# Table of volume per atom, heat capacity at 300 K and entropy at 298 K for crystals of space group Pm-3m

The table below lists the volume per atom, heat capacity at 300 K and entropy at 298 K of 13 crystals of space group Pm-3m, which we calculate with PBEsol in VASP.

```
crystal   volume per atom (Å³)  isobaric heat capacity at 300 K (J/(K·mol of atoms))  entropy at 298 K (J/(K·mol of atoms))
TiAl3N4                  8.653                                                 17.32                                     12
VO                       9.716                                                 19.20                                     16
ZrNb3C4                 11.381                                                 18.73                                     17
CaMg3O4                 10.643                                                 20.37                                     18
ZrTa3C4                 11.335                                                 18.67                                     19
BaSr3F8                 16.779                                                 23.47                                     29
La4As3P                 28.057                                                 24.31                                     37
La4SbAs3                29.822                                                 24.57                                     40
RbK3Cl4                 31.765                                                 25.70                                     43
Rb3KCl4                 34.025                                                 25.86                                     46
K4Br3Cl                 34.129                                                 25.98                                     47
CsRb3Cl4                36.795                                                 25.90                                     49
SrPb3Te4                34.202                                                 25.76                                     53
```

- As a rule, where the entropy at 298 K is higher, the volume per atom is larger too.
- One departure is seen for CaMg3O4, whose entropy at 298 K of 18 J/(K·mol of atoms) is higher than the 17 J/(K·mol of atoms) of ZrNb3C4, while its volume per atom of 10.643 Å³ is smaller than the 11.381 Å³ of ZrNb3C4.
- The volume per atom ranges from 8.653 Å³ for TiAl3N4 to 36.795 Å³ for CsRb3Cl4.
- For the 4 crystals that contain chlorine, the mean volume per atom is 34.178 Å³. For all others it is 17.843 Å³.